# Net spin moment per atom and band gap on the k-point mesh in crystals that contain oxygen, computed values

Calculated values only: net spin moment per atom and band gap on the k-point mesh of 9 crystals that contain oxygen, obtained with VASP 6.6.1 at the r2SCAN level. Structures used here were first relaxed at the PBE+U level. Gaps under 0.1 eV are given as zero. Mean atomic mass follows from the chemical formula alone and is given for comparison.

```json
[
  {"crystal": "Ba4NaV3O12", "structure": "Im-3m", "net moment per atom (μB)": 0.00, "mean atomic mass (u)": 45.86, "gap on the k-point mesh (eV)": 1.60},
  {"crystal": "NiCuAsO4", "structure": "P2_1/c", "net moment per atom (μB)": 0.29, "mean atomic mass (u)": 37.31, "gap on the k-point mesh (eV)": 0.60},
  {"crystal": "Rb3MnO3", "structure": "P2_1/c", "net moment per atom (μB)": 0.00, "mean atomic mass (u)": 51.33, "gap on the k-point mesh (eV)": 1.68},
  {"crystal": "KVTl6O6", "structure": "R-3m", "net moment per atom (μB)": 0.00, "mean atomic mass (u)": 100.88, "gap on the k-point mesh (eV)": 0.75},
  {"crystal": "CaNbCoO5", "structure": "C2/c", "net moment per atom (μB)": 0.00, "mean atomic mass (u)": 33.99, "gap on the k-point mesh (eV)": 0.57},
  {"crystal": "Sr5V5O14", "structure": "P-3m1", "net moment per atom (μB)": 0.21, "mean atomic mass (u)": 38.20, "gap on the k-point mesh (eV)": 0.25},
  {"crystal": "Cr3CdO7", "structure": "R-3", "net moment per atom (μB)": 0.55, "mean atomic mass (u)": 34.58, "gap on the k-point mesh (eV)": 0.00},
  {"crystal": "MnCu2SiO5", "structure": "P4/nmm", "net moment per atom (μB)": 0.33, "mean atomic mass (u)": 32.23, "gap on the k-point mesh (eV)": 0.00},
  {"crystal": "Ti2NiAs2O10", "structure": "P2_1/c", "net moment per atom (μB)": 0.13, "mean atomic mass (u)": 30.95, "gap on the k-point mesh (eV)": 2.77}
]
```

The band gap on the k-point mesh mostly runs against the net spin moment per atom here, with some exceptions. Not every pair fits. Ti2NiAs2O10 has 0.13 μB for the net spin moment per atom and KVTl6O6 has 0.00 μB, but the band gap on the k-point mesh of Ti2NiAs2O10 (2.77 eV) is larger than that of KVTl6O6 (0.75 eV).